## Calculated maximum atomic spin moment and band gap of crystals that contain lithium

Calculated maximum atomic spin moment and band gap are tabulated for 11 crystals that contain lithium. Calculations were done with r2SCAN in the unnamed code. Relaxation of the structures was done earlier, with PBE, a different method. The mean atomic mass column is fixed by composition and is not a result of the calculations.

| crystal | structure | max. spin moment of an atom (μB) | mean atomic mass (u) | band gap (eV) |
|---|---|---|---|---|
| Li2Mn3CoO8 | R-3m | 2.3 | 26.12 | 0.00 |
| Li2Mn3CuO8 | R-3m | 2.5 | 26.45 | 0.00 |
| CsLiCuF4 | P4/mmm | 0.8 | 39.91 | 0.00 |
| LiLaVO4 | P4/nmm | 0.7 | 37.26 | 0.00 |
| Li2CrO3 | Cc | 1.8 | 18.98 | 0.00 |
| LiErSe2 | R-3m | 3.0 | 83.04 | 0.66 |
| Li2Mn3NiO8 | R-3m | 2.6 | 26.10 | 0.73 |
| Na3LiFe4Se8 | P1 | 3.5 | 58.19 | 1.13 |
| LiMnAsO4 | Pnma | 4.2 | 28.69 | 1.36 |
| Li2MgMn3O8 | R-3m | 2.6 | 23.64 | 2.06 |
| Na3LiFe4O8 | P1 | 3.5 | 26.71 | 2.60 |

LiMnAsO4 has the largest maximum atomic spin moment in the table, at 4.2 μB. LiLaVO4 has the smallest, at 0.7 μB. A tendency is seen: as the maximum atomic spin moment rises, the band gap mostly rises with it. Compare Na3LiFe4Se8 (maximum atomic spin moment 3.5 μB, band gap 1.13 eV) with Li2MgMn3O8 (maximum atomic spin moment 2.6 μB, band gap 2.06 eV). Na3LiFe4Se8 has the larger maximum atomic spin moment, yet the smaller band gap.